Using Quantum ESPRESSO with PBE, I obtained the density of states near the Fermi level and formation energy of 8 crystals of two elements, listed in the table below.

| crystal | DOS within 0.2 eV of the Fermi level (states/eV per atom) | formation energy (eV/atom) |
|---|---|---|
| HfNb3 (P4/mmm) | 1.496 | 0.036 |
| GaBi (CsCl type) | 0.560 | 0.106 |
| Al3Sn (Cmmm) | 0.465 | 0.174 |
| NbW2 (Fmmm) | 0.457 | -0.054 |
| AlAg (CsCl type) | 0.444 | 0.031 |
| W3Mo (P4_2/mmc) | 0.416 | 0.086 |
| TaW4 (R-3m) | 0.388 | -0.076 |
| GaAu (Pnma) | 0.265 | -0.238 |

In general, the formation energy is higher where the density of states near the Fermi level is higher, though not in every case. This does not hold for HfNb3 and Al3Sn. Although the density of states near the Fermi level of HfNb3 is higher (1.496 states/eV per atom compared with 0.465 states/eV per atom), its formation energy of 0.036 eV/atom is lower than the 0.174 eV/atom of Al3Sn. The lowest density of states near the Fermi level in this set is that of GaAu (0.265 states/eV per atom), and the highest is that of HfNb3 (1.496 states/eV per atom).